**Band gap, ionisation energy and electron affinity of films with (110) faces, as calculated**

The table below lists 9 films with (110) faces with their band gap, ionisation energy and electron affinity. All of these values come from PBEsol calculations run in Quantum ESPRESSO 7.5.

\begin{tabular}{lrrrrr}
\hline
crystal & crystal structure & film & band gap (eV) & ionisation energy (eV) & electron affinity (eV) \\
\hline
Ga2SbAs(110) & – & 8 Å, Sb at the surface & 0.44 & 4.4 & 4.0 \\
SiO2(110) & I-42d & 5.3 Å & 4.15 & 7.5 & 3.3 \\
GeSn(110) & zinc blende & 8.6 Å, H-capped & 0.67 & 4.5 & 3.8 \\
SiGe(110) & zinc blende & 3.9 Å, H-capped & 2.09 & 5.0 & 2.9 \\
GaPO4(110) & C222\_1 & 9.9 Å & 3.94 & 8.1 & 4.2 \\
Sc4AlN5(110) & I4/m & 19.6 Å & 0.39 & 3.5 & 3.1 \\
NaAgO(110) & I4/mmm & 6.6 Å & 1.54 & 4.0 & 2.4 \\
Mg4ZnO5(110) & C2/m & 5.6 Å & 1.48 & 4.8 & 3.3 \\
BiVO4(110) & I4\_1/amd & 10.3 Å & 2.49 & 7.7 & 5.2 \\
\hline
\end{tabular}

As a rough pattern, crystals with a larger band gap also tend to have a higher ionisation energy, though not every pair follows it. NaAgO(110) and GeSn(110) go against the trend. NaAgO(110) has the larger band gap of the two (1.54 eV versus 0.67 eV), but its ionisation energy of 4.0 eV is lower than the 4.5 eV we get for GeSn(110).